For 8 crystals of the CsCl type, the table gives the density, mean nearest-neighbour distance and density of states near the Fermi level that PBE+D3(BJ) calculations in CP2K yield. The mean atomic mass in the table follows from the formula rather than from the calculations.

| crystal | density (g/cm³) | mean nearest-neighbour distance (Å) | mean atomic mass (u) | DOS within 0.2 eV of the Fermi level (states/eV per atom) |
|---|---|---|---|---|
| LiMg | 1.36 | 2.9188 | 16 | 0.4 |
| MgAg | 6.17 | 2.8476 | 66 | 0.3 |
| ZnAg | 9.39 | 2.7094 | 87 | 0.2 |
| LiAu | 12.07 | 2.6316 | 102 | 0.3 |
| LiPb | 8.21 | 3.0410 | 107 | 0.3 |
| ZnAu | 14.07 | 2.7191 | 131 | 0.2 |
| CdAu | 13.86 | 2.8878 | 155 | 0.2 |
| InAu | 12.66 | 2.9837 | 156 | 0.4 |

In most cases, a crystal with a higher mean atomic mass also shows a higher density. The tendency does not hold for InAu and ZnAu. Although InAu has a higher mean atomic mass (156 u against 131 u), its density is lower than that of ZnAu (12.66 g/cm³ against 14.07 g/cm³).

Density divides the mean atomic mass by the volume per atom. The heavier atoms of InAu raise the numerator, but its volume per atom of 20.45 Å³, against 15.48 Å³ for ZnAu, raises the denominator even more, so InAu is less dense. On average, the density is 13.16 g/cm³ for the 4 crystals that contain gold and 6.28 g/cm³ for the rest.